Here we look at 7 crystals of space group Cm. Their Poisson's ratio, transverse speed of sound, longitudinal speed of sound and density, given in the table, come from calculations with PET-MAD-S 1.6 carried out in UPET 0.3.1. Whether every crystal in the list can be made is not something these calculations reveal, and some of them exist only on paper.

```
crystal       Poisson's ratio  transverse speed of sound (km/s)  longitudinal speed of sound (km/s)  density (g/cm³)
Sn8Pb2Te5Se5             0.26                             1.694                                2.96            6.453
Al2In4SbP5               0.29                             2.691                                4.94            4.332
Al6Sb3As2P               0.27                             2.947                                5.21            3.818
Al5Sb2As2P               0.26                             3.084                                5.39            3.736
Si7Ge3Sn3C               0.24                             3.312                                5.69            4.261
Al5In2SbAsP5             0.27                             3.206                                5.69            3.634
AlGa5N6                  0.25                             4.465                                7.78            5.674
```

The longitudinal speed of sound is highest for AlGa5N6, at 7.78 km/s, and lowest for Sn8Pb2Te5Se5, at 2.96 km/s. If we order the crystals by longitudinal speed of sound, the transverse speed of sound mostly increases along the list, so a higher longitudinal speed of sound tends to come with a higher transverse speed of sound.